The table listed the maximum gap near the Fermi level and substitution energy of 16 point defects in crystals that contain cadmium, calculated with PBEsol in VASP.

| crystal | crystal structure | defect | max. gap near the Fermi level (eV) | substitution energy (eV) |
|---|---|---|---|---|
| Zn3CdSO3 | Pm | Ga-doped, +1.5% biaxial strain in the (001) plane, cell of 32 atoms | 0.202 | -0.89 |
| In2CdO4 | spinel | P-doped, cell of 28 atoms | 0.211 | 4.94 |
| Cd3HgSeS3 | R3m | Al-doped, cell of 32 atoms | 0.358 | -1.19 |
| Cd2SeS | P3m1 | Cu-doped, cell of 36 atoms | 0.478 | 1.36 |
| CdTe | zinc blende | Cu-doped, cell of 32 atoms | 0.608 | 1.12 |
| In2CdSe4 | P-42m | Ag-doped, cell of 28 atoms | 0.673 | 1.72 |
| CdSiP2 | I-42d | Ni-doped, cell of 32 atoms | 0.691 | 1.75 |
| Cd5HgS6 | Pm | Al-doped, cell of 24 atoms | 0.718 | -0.38 |
| ZnCdGe2P4 | I-4 | Au-doped, cell of 32 atoms | 0.849 | 0.53 |
| Mg6ZnCdO8 | P4/mmm | As-doped, cell of 32 atoms | 0.934 | 7.84 |
| CdS | wurtzite | In-doped, cell of 36 atoms | 0.977 | 0.78 |
| Zn2Cd2SeS3 | P3m1 | Li-doped, cell of 32 atoms | 1.170 | -0.03 |
| AlInCdO4 | Imma | Ga-doped, cell of 28 atoms | 1.379 | -0.29 |
| CdH2O2 | – | N-doped, sheet, cell of 35 atoms | 1.634 | 4.52 |
| Zn2CdS3 | P3m1 | Al-doped, cell of 24 atoms | 1.654 | 0.10 |
| Mg2CdSeS2 | Cmc2_1 | Be-doped, cell of 36 atoms | 2.263 | 1.09 |

In these data, the substitution energy did not follow the maximum gap near the Fermi level in any recognisable way. Of the crystals listed, Be-doped Mg2CdSeS2 had the largest maximum gap near the Fermi level, 2.263 eV, and Ga-doped Zn3CdSO3 had the smallest maximum gap near the Fermi level, 0.202 eV.

All defects were neutral. Their energies referred to atoms exchanged with the pure elements.